Listed here are 7 crystals of three elements and their density of states near the Fermi level, c-axis product of resistivity and mean free path and maximum atomic spin moment, each value calculated by VASP with PBEsol.

```
crystal	DOS within 0.2 eV of the Fermi level (states/eV per atom)	c-axis product of resistivity and mean free path (×10⁻¹⁶ Ω m²)	max. spin moment of an atom (μB)
FeCoPt2 (I-4m2)	0.90	7.9	2.88
NiPdPt (P3m1)	1.56	6.2	0.85
Co2NiPd (P4/mmm)	1.31	6.3	1.72
CoNi2Cu (R3m)	1.03	9.5	1.60
FeNiPt (P3m1)	0.87	11.3	2.77
CoIrRu (I4mm)	1.26	6.3	0.84
CoCuAg (P3m1)	0.86	8.2	1.64
```

Of all entries, FeNiPt has the largest c-axis product of resistivity and mean free path, 11.3 ×10⁻¹⁶ Ω m², and NiPdPt the smallest c-axis product of resistivity and mean free path, 6.2 ×10⁻¹⁶ Ω m². C-axis product of resistivity and mean free path tends to be smaller where density of states near the Fermi level is higher. Compare CoNi2Cu and FeCoPt2. CoNi2Cu has a higher density of states near the Fermi level (1.03 states/eV per atom vs 0.90 states/eV per atom), but its c-axis product of resistivity and mean free path is larger: 9.5 ×10⁻¹⁶ Ω m² vs 7.9 ×10⁻¹⁶ Ω m². Density of states near the Fermi level is almost the same for FeNiPt and CoCuAg, 0.87 states/eV per atom and 0.86 states/eV per atom, while c-axis product of resistivity and mean free path differs clearly: 11.3 ×10⁻¹⁶ Ω m² against 8.2 ×10⁻¹⁶ Ω m².